The maximum shift of a host atom and outward shift of the neighbours of point defects in crystals that contain tantalum

This table covers 14 point defects in crystals that contain tantalum. Its columns show the maximum shift of a host atom and outward shift of the neighbours. Each value is the result of a calculation with SevenNet-l3i5, done in SevenNet.

| crystal | crystal structure | defect | max. shift of a host atom (Å) | mean outward shift of neighbours (Å) |
|---|---|---|---|---|
| Ta2O5 | Pbam | O vacancy (site 2 of 3), cell of 27 atoms | 0.88 | 0.60 |
| TaSiC2 | P3m1 | Si vacancy, cell of 35 atoms | 0.44 | 0.38 |
| Sr2TaAlO6 | Fm-3m | Sr-on-Ta antisite, cell of 40 atoms | 0.46 | 0.21 |
| TaNb3O8 | Cmmm | Nb vacancy (site 2 of 2), cell of 23 atoms | 0.29 | 0.17 |
| TaNbCN | P-6 | Nb vacancy (3-fold site), cell of 35 atoms | 0.15 | 0.15 |
| TaNb5N6 | Pmm2 | Nb vacancy (site 1 of 3), cell of 23 atoms | 0.12 | 0.10 |
| TaNb5AsP5 | Cm | As-on-Nb antisite (site 5 of 5), cell of 36 atoms | 0.16 | 0.09 |
| Hf2TaC3 | I4/mmm | Hf vacancy, cell of 29 atoms | 0.12 | 0.09 |
| TaNbCo6 | Fm-3m | Ta-on-Co antisite, cell of 32 atoms | 0.17 | 0.06 |
| Ta2VC3 | P-3m1 | Ta-on-V antisite, cell of 24 atoms | 0.03 | 0.03 |
| TaW2 | Fmmm | W-on-Ta antisite, −1.2% biaxial strain in the (001) plane, cell of 36 atoms | 0.03 | -0.01 |
| TaFeSb | half-Heusler | Fe vacancy, cell of 23 atoms | 0.07 | -0.03 |
| YTaO4 | P2/c | O vacancy (4-fold site), cell of 23 atoms | 0.19 | -0.05 |
| TaW | CsCl type | Ta vacancy, cell of 31 atoms | 0.12 | -0.12 |

There is a clear trend. A larger maximum shift of a host atom tends to come with a larger outward shift of the neighbours. A few crystals may break it. The tendency does not hold for the O vacancy in YTaO4 and the Nb vacancy in TaNb5N6. With 0.19 Å against 0.12 Å, the O vacancy in YTaO4 has the larger maximum shift of a host atom, but with -0.05 Å against 0.10 Å, its outward shift of the neighbours is smaller.